Crystals that contain lead: minimum direct gaps

For 11 crystals that contain lead, minimum direct gaps were computed with PBEsol, using FLEUR, and are collected below. The geometries used here come from an earlier relaxation with r2SCAN. The mean atomic mass is not a calculated result but follows directly from the formula.

```
crystal       structure  mean atomic mass (u)  minimum direct gap (eV)
Pb3Se2S           P-3m1                 135.3                      0.3
Pb3TeSe2           Immm                 151.2                      0.3
CdPbTeS             R3m                 119.8                      0.8
CdPbTe2            P3m1                 143.7                      1.2
Ag2PbO2            C2/c                  91.0                      1.5
Ba2HfPbO6        P4/mmm                  75.6                      1.6
CaPbO3              R-3                  59.1                      1.8
BaPb3O4            I4mm                 102.9                      2.2
Cs4CdPb3Br12      Im-3m                 111.2                      2.3
PbZrO3             Pnma                  69.3                      2.6
Ca2ZrPbO6         Fm-3m                  47.5                      2.8
```

Among the 3 crystals that contain tellurium, the mean minimum direct gap comes to 0.8 eV, while the others have a mean of 1.9 eV. Sorting by minimum direct gap roughly reverses the order by mean atomic mass, with a larger minimum direct gap usually meaning a lower mean atomic mass. Compared with Ba2HfPbO6, Cs4CdPb3Br12 has a larger minimum direct gap, 2.3 eV against 1.6 eV, and nevertheless a higher mean atomic mass, 111.2 u against 75.6 u.